The table below lists the Debye temperature, longitudinal speed of sound and density of 7 crystals that contain potassium. All values were calculated with PBEsol in VASP. The calculations leave open whether each of these crystals can be made. Some exist only as proposals on paper.

| crystal | elastic Debye temperature (K) | longitudinal speed of sound (km/s) | density (g/cm³) |
|---|---|---|---|
| KTeCN (Pbcm) | 169.1 | 2.703 | 3.2 |
| K2Na2AsCl (Pmn2_1) | 186.3 | 3.178 | 2.2 |
| K2NiAs2 (Cmcm) | 211.7 | 3.342 | 3.7 |
| K2BrF (P4/mmm) | 219.2 | 3.605 | 2.5 |
| KCuO (I4/mmm) | 258.1 | 3.992 | 3.4 |
| K4HCl3 (Pm-3m) | 249.5 | 4.098 | 1.9 |
| KAlC2O6 (R-3) | 548.9 | 6.531 | 2.7 |

- Of all crystals in the table, KAlC2O6 has the highest longitudinal speed of sound, at 6.531 km/s. The lowest longitudinal speed of sound belongs to KTeCN, at 2.703 km/s.
- The longitudinal speed of sound and the Debye temperature mostly rise together in this table.
- K4HCl3 and KCuO form an exception. The longitudinal speed of sound of K4HCl3 (4.098 km/s) is higher than that of KCuO (3.992 km/s). Even so, the Debye temperature of K4HCl3 (249.5 K) is lower than that of KCuO (258.1 K).